The table lists the band gap and ionisation energy of 16 films with (110) faces. All values come from calculations with LAK in VASP. Before these calculations, a relaxation with PBE fixed the crystal structures.

```
crystal           crystal structure                     film  band gap (eV)  ionisation energy (eV)
GaP(110)                zinc blende                    9.7 Å           1.61                     5.7
NaLiCl2(110)                      –   8 Å, Li at the surface           5.26                     7.3
GaN(110)                zinc blende                    9.7 Å           1.95                     6.0
LaYSc2In2N6(110)                  –  10 Å, La at the surface           0.82                     3.0
NaAgCl2(110)                      –   8 Å, Ag at the surface           2.77                     6.9
InAgSe2(110)                  I-42d                   10.9 Å           1.40                     5.9
CdTe(110)               zinc blende                    7.0 Å           1.82                     5.5
GeSe2(110)                    I-42d                   15.0 Å           1.87                     6.5
KNaCl2(110)                       –    8 Å, K at the surface           5.13                     6.0
Ga3B2N5(110)                      –    8 Å, B at the surface           1.49                     6.3
Na2HgO2(110)                      –   7 Å, Hg at the surface           2.36                     5.1
LiSi2N3(110)                 Cmc2_1                   13.8 Å           4.33                     5.8
SnS(110)                       Pnma                    7.6 Å           1.38                     5.3
AlAs(110)               zinc blende                   22.3 Å           1.59                     5.7
MgSe(110)                 rock salt                    5.8 Å           0.72                     4.8
YScInN3(110)                      –   10 Å, Y at the surface           1.18                     3.9
```

No crystal here exceeds NaLiCl2(110) in band gap (5.26 eV), and none falls below MgSe(110) (0.72 eV). The table shows a tendency for the band gap to be larger when the ionisation energy is higher.

Compared with Na2HgO2(110), InAgSe2(110) has a higher ionisation energy (5.9 eV against 5.1 eV) and still a band gap that is smaller (1.40 eV against 2.36 eV). GeSe2(110) and LiSi2N3(110) also break the tendency. The ionisation energy of GeSe2(110) is higher (6.5 eV against 5.8 eV), but its band gap is smaller, at 1.87 eV against 4.33 eV. Compare InAgSe2(110) and LiSi2N3(110). Their ionisation energies almost agree, 5.9 eV against 5.8 eV, but their band gaps differ clearly, 1.40 eV against 4.33 eV. Among the crystals that contain chlorine, 3 in number, the band gap averages 4.39 eV. Among the rest it averages 1.73 eV.